**Table of band gap, layer spacing, electron affinity and ionisation energy for sheets that contain bismuth**

Here you will find 8 sheets that contain bismuth, each with its band gap, layer spacing, electron affinity and ionisation energy as calculated in GPAW at the r2SCAN+D3(BJ) level.

| crystal | form | band gap (eV) | layer spacing (Å) | electron affinity (eV) | ionisation energy (eV) |
|---|---|---|---|---|---|
| Bi2S3 | parallel, S over Bi | 1.17 | 9.5092 | 5.218 | 6.389 |
| Bi2Se3 | 2 layers | 0.84 | 9.8111 | 5.005 | 5.849 |
| Bi2TeSe2 | parallel, Se over Se | 1.28 | 10.9618 | 4.675 | 5.957 |
| BiSbTeSe2 | 2 layers | 0.92 | 9.9056 | 4.668 | 5.587 |
| BiClO | 2 layers | 3.06 | 7.4908 | 4.646 | 7.708 |
| Bi2Te2S | turned 180°, Te over S | 0.95 | 10.2571 | 4.446 | 5.392 |
| SrBiS2F | 2 layers | 0.88 | 14.0016 | 4.381 | 5.250 |
| Bi2Te3 | 2 layers | 0.88 | 10.4945 | 4.358 | 5.237 |

Of all the crystals listed, SrBiS2F comes out with the largest layer spacing (14.0016 Å), while BiClO has the smallest (7.4908 Å). The ionisation energy mostly falls as the layer spacing rises. Bi2TeSe2 and BiSbTeSe2 go against this: Bi2TeSe2 has a layer spacing of 10.9618 Å and BiSbTeSe2 one of 9.9056 Å, but the ionisation energy is 5.957 eV for Bi2TeSe2 and 5.587 eV for BiSbTeSe2, so that of Bi2TeSe2 is higher.